# Computed band gap, density and mean nearest-neighbour distance for selected crystals of four elements

The table below listed the band gap, density and mean nearest-neighbour distance of 18 crystals of four elements, all calculated with PBEsol in ABINIT 10.8.3. Calculations of this kind did not show whether all of these crystals can be made, and some of them exist only on paper.

| crystal | structure | band gap (eV) | density (g/cm³) | mean nearest-neighbour distance (Å) |
|---|---|---|---|---|
| CsRbBrCl | P4mm | 4.4 | 4.07 | 3.49 |
| Rb2LiRhBr6 | P-3m1 | 1.4 | 4.29 | 2.71 |
| In4Sb2AsP | P3m1 | 0.0 | 5.49 | 2.67 |
| Zr4CoIr3Sb4 | P-43m | 1.3 | 10.21 | 2.66 |
| BaGaCuP2 | I-4m2 | 0.0 | 5.56 | 2.60 |
| ZnCdSeS | Pmc2_1 | 0.9 | 5.13 | 2.42 |
| HfAlWC | P-6m2 | 0.0 | 11.52 | 2.34 |
| KSrNb2O6 | P4/mmm | 0.0 | 5.30 | 2.16 |
| ScNbPb2O6 | P4/mmm | 1.4 | 8.12 | 2.14 |
| Na2TaNbO6 | P4/mmm | 1.7 | 5.65 | 2.13 |
| NbCrMo2C2 | P3m1 | 0.0 | 8.32 | 2.07 |
| K3NaSe2O6 | P-3 | 4.3 | 3.19 | 2.03 |
| MgTi2GeO6 | R3 | 1.6 | 4.41 | 1.93 |
| ScInCu2O4 | P-3m1 | 0.7 | 5.57 | 1.90 |
| ScAl2GaO6 | Imm2 | 2.7 | 4.72 | 1.88 |
| Si2GeSnO8 | C2 | 3.4 | 3.38 | 1.66 |
| MgCdC2O6 | R-3 | 3.8 | 4.15 | 1.47 |
| LiH2ClO | Cmcm | 5.5 | 1.86 | 1.42 |

The table showed a tendency for the band gap to be smaller in crystals whose density was higher. For Zr4CoIr3Sb4 compared with In4Sb2AsP, the tendency was reversed. The density was 10.21 g/cm³ against 5.49 g/cm³, while the band gap was 1.3 eV against 0.0 eV, so Zr4CoIr3Sb4 had the higher density and still the larger band gap. The comparison of ScNbPb2O6 and KSrNb2O6 gave a further exception. For ScNbPb2O6 the density came out higher, at 8.12 g/cm³ against 5.30 g/cm³, and the band gap came out larger, at 1.4 eV against 0.0 eV.